Calculated volume per atom and density of crystals of space group Cmcm

The table below gives volume per atom and density for 15 crystals of space group Cmcm, calculated with rev-vdW-DF2 using Quantum ESPRESSO. Keep in mind that the mean atomic mass is fixed by the formula alone and is not a calculated result.

| crystal | volume per atom (Å³) | density (g/cm³) | mean atomic mass (u) |
|---|---|---|---|
| KI | 40.77 | 3.38 | 83.0 |
| TlI | 38.94 | 7.06 | 165.6 |
| InI | 37.11 | 5.41 | 120.9 |
| PbTe | 34.01 | 8.17 | 167.4 |
| Ge2SbTe2I3 | 32.53 | 5.76 | 112.9 |
| PbSe | 28.72 | 8.27 | 143.1 |
| TaPtTe5 | 28.25 | 8.51 | 144.9 |
| SnSe | 26.71 | 6.14 | 98.8 |
| PbS | 26.05 | 7.63 | 119.6 |
| Ti2TeSeC | 21.23 | 4.92 | 62.9 |
| AgCl | 20.10 | 5.92 | 71.7 |
| MoO3 | 12.81 | 4.66 | 36.0 |
| CoSbH3 | 10.79 | 5.66 | 36.7 |
| CoSnH3 | 10.47 | 5.73 | 36.1 |
| ZrH4 | 10.00 | 3.16 | 19.1 |

The largest volume per atom here is that of KI, 40.77 Å³, and the smallest is that of ZrH4, 10.00 Å³. As a rule, the volume per atom is larger where the mean atomic mass is higher. This is a tendency, not a strict law. TaPtTe5 and KI go against this tendency. TaPtTe5 has the higher mean atomic mass of the two (144.9 u against 83.0 u), yet its volume per atom (28.25 Å³) is smaller than that of KI (40.77 Å³). Moving one element down a group of the periodic table while keeping the rest fixed gives PbS 26.05 Å³, PbSe 28.72 Å³, PbTe 34.01 Å³. The volume per atom grows at every step.